**Calculated ionisation energy, electron affinity and minimum direct gap for films with (010) faces**

The ionisation energy, electron affinity and minimum direct gap given below were computed for 7 films with (010) faces at the HSE06 level, with Quantum ESPRESSO used for all runs. All structures were relaxed with PBEsol before these calculations were carried out.

| crystal | crystal structure | film | ionisation energy (eV) | electron affinity (eV) | minimum direct gap (eV) |
|---|---|---|---|---|---|
| CsI3(010) | Pnma | 10.2 Å | 6.164 | 3.53 | 2.689 |
| TiO2(010) | P2_1/c | 7.3 Å | 6.694 | 3.30 | 3.404 |
| LiC(010) | Immm | 12.0 Å | 7.149 | 3.15 | 4.117 |
| KIO3(010) | P2_1/m | 9.6 Å | 7.233 | 2.65 | 4.581 |
| K2SCl2O5(010) | – | 11 Å, S at the surface | 7.061 | 2.35 | 4.713 |
| ZrO2(010) | Pnma | 4.0 Å | 8.433 | 2.29 | 6.188 |
| KClO3(010) | – | 11 Å, O at the surface | 7.838 | 0.95 | 6.924 |

In terms of minimum direct gap, KClO3(010) comes out on top with 6.924 eV, and CsI3(010) at the bottom with 2.689 eV. When the crystals are sorted by electron affinity, the order is exactly the reverse of that obtained by sorting by minimum direct gap, without exception. A mean minimum direct gap of 5.406 eV is obtained for the 3 crystals that contain potassium, compared with 4.099 eV for the others.